# Calculated values of band gaps for crystals that contain osmium

We calculated the band gaps of 6 crystals that contain osmium with G0W0@PBEsol, using VASP 6.6.1, and collect the results in the table below. The structures entering the calculations were taken from an earlier relaxation with PBEsol. Unlike the other columns, the mean atomic mass does not result from the calculations and is obtained from the formula alone.

| crystal | structure | mean atomic mass (u) | band gap (eV) |
|---|---|---|---|
| OsGe | P2_13 | 131 | 0.60 |
| OsSe2 | Pnnm | 116 | 0.28 |
| OsAs2 | Pnnm | 113 | 1.00 |
| OsSi | P2_13 | 109 | 0.83 |
| OsP2 | Pnnm | 84 | 1.01 |
| Al2Os | I4/mmm | 81 | 0.93 |

A higher mean atomic mass is, for most of the crystals, accompanied by a smaller band gap. Comparing OsGe and OsSe2 shows a deviation from this behaviour, since OsGe combines a higher mean atomic mass (131 u against 116 u) with a band gap that is larger (0.60 eV against 0.28 eV). The largest band gap in the table belongs to OsP2 (1.01 eV) and the smallest band gap to OsSe2 (0.28 eV).